### Point defects in crystals that contain zinc and their maximum gap near the Fermi level and change in volume per atom

This page gathers maximum gap near the Fermi level and change in volume per atom for 8 point defects in crystals that contain zinc. None of these numbers are measured. They come from r2SCAN0 calculations run in the unnamed plane-wave code.

| crystal | crystal structure | defect | max. gap near the Fermi level (eV) | change in volume (%) |
|---|---|---|---|---|
| ZnTe | P6_422 | Hg-doped, cell of 24 atoms | 2.1 | 1.6 |
| Cu2ZnSnS4 | I-4 | Ru-doped, cell of 40 atoms | 1.8 | -0.1 |
| ZnGa2O4 | spinel | Cd-doped, cell of 56 atoms | 5.6 | 1.3 |
| InGaZnO4 | R3m | Fe-doped, cell of 49 atoms | 4.1 | 0.3 |
| ZnGeAs2 | I-42d | Pb-doped, cell of 40 atoms | 1.8 | 1.7 |
| ZnCdSi2As4 | I-4 | Hg-doped, cell of 64 atoms | 2.6 | 0.6 |
| ZnCu2SiTe4 | I-42m | Hg-doped, cell of 32 atoms | 1.8 | 1.2 |
| ZnS | P6_3mc | Hg-doped, cell of 32 atoms | 4.0 | 1.7 |

We do not see any clear link between maximum gap near the Fermi level and change in volume per atom for these crystals.